Calculated volume per atom and shear modulus for crystals of space group C2

We calculated the volume per atom and shear modulus of 9 crystals of space group C2 with PET-MAD-S 1.6. The runs were done in UPET. The table below collects the results. We list the mean atomic mass for reference. It derives from the formula, not from the calculations. The results say nothing about whether all of these crystals can be made. Several may exist only on paper.

```
crystal       volume per atom (Å³)  mean atomic mass (u)  shear modulus (GPa)
W2MoSiGe5                    14.65                    95                122.8
In2Cu2TeSe2S                 24.97                    84                 20.9
In6SbAsP4                    27.53                    84                 27.3
Al2In2SbAs3                  27.02                    79                 29.4
W2MoSi5Ge                    13.53                    75                148.9
Ga3In2N5                     12.91                    51                 82.9
Al6Sb2AsP3                   23.70                    48                 37.9
Si3Ge3P8                     19.50                    39                 36.6
Ti2VCN2                       9.44                    31                156.3
```

- We observe an inverse trend between the volume per atom and the shear modulus. Exceptions may occur.
- The trend does not hold for W2MoSiGe5 and Ga3In2N5. W2MoSiGe5 has a volume per atom of 14.65 Å³, which is larger than the 12.91 Å³ of Ga3In2N5. Its shear modulus of 122.8 GPa is still higher than the 82.9 GPa of Ga3In2N5.
- The shear modulus spans from 20.9 GPa for In2Cu2TeSe2S to 156.3 GPa for Ti2VCN2.
- We separate the 3 crystals that contain antimony from the rest. Their mean shear modulus is 31.5 GPa, against 94.7 GPa for the others.